# Crystals of three elements: mean nearest-neighbour distance, density and band gap from calculations

What you see in the table are the mean nearest-neighbour distance, density and band gap of 16 crystals of three elements, calculated with HSE06+D3 using VASP. The mean atomic mass is not a calculated result. It follows directly from the formula.

```
crystal    structure  mean atomic mass (u)  mean nearest-neighbour distance (Å)  density (g/cm³)  band gap (eV)
CaCl2O4         Ccce                    25                               1.6817            2.766           4.59
NbAlF8          Amm2                    27                               1.7554            3.216           6.46
Cu2GeCl6         R-3                    46                               2.2622            3.433           2.10
ScNbF8          Amm2                    29                               1.9440            3.977           6.32
PbH3F           Pnma                    46                               1.8407            4.638           5.63
In8Se5S3          Cm                    88                               2.5656            5.029           1.38
Zr3Se5S           R3                    78                               2.6239            5.068           1.13
In2TeSe           Cm                   109                               2.6960            5.414           1.12
ZrHf4S10        C2/m                    75                               2.5331            5.455           1.91
ZrSn3Se8        P2/m                    90                               2.6860            5.607           0.81
PtSnS4          P2/m                    74                               2.4066            5.812           1.98
GeSbTe3          R-3                   115                               2.6481            5.861           0.59
Zr3HfSe12         Cm                    87                               2.5230            6.029           1.16
SiBiTe3          R-3                   124                               2.5988            6.109           1.34
ZrHfSe6          P-1                    93                               2.5191            6.438           1.14
BaPbO2        Pmc2_1                    94                               2.4003            7.961           2.43
```

The band gap spans from 0.59 eV for GeSbTe3 up to 6.46 eV for NbAlF8. If you sort by band gap, the mean nearest-neighbour distance tends to drop as you go along. It is a tendency, not a strict rule. In8Se5S3 and ZrHfSe6 go against the trend. In8Se5S3 has the larger band gap of the two (1.38 eV versus 1.14 eV), but its mean nearest-neighbour distance of 2.5656 Å is larger than the 2.5191 Å we get for ZrHfSe6. Group the crystals into those that contain fluorine, 3 of them, and the others. The mean band gap is 6.14 eV for the first group and 1.67 eV for the second.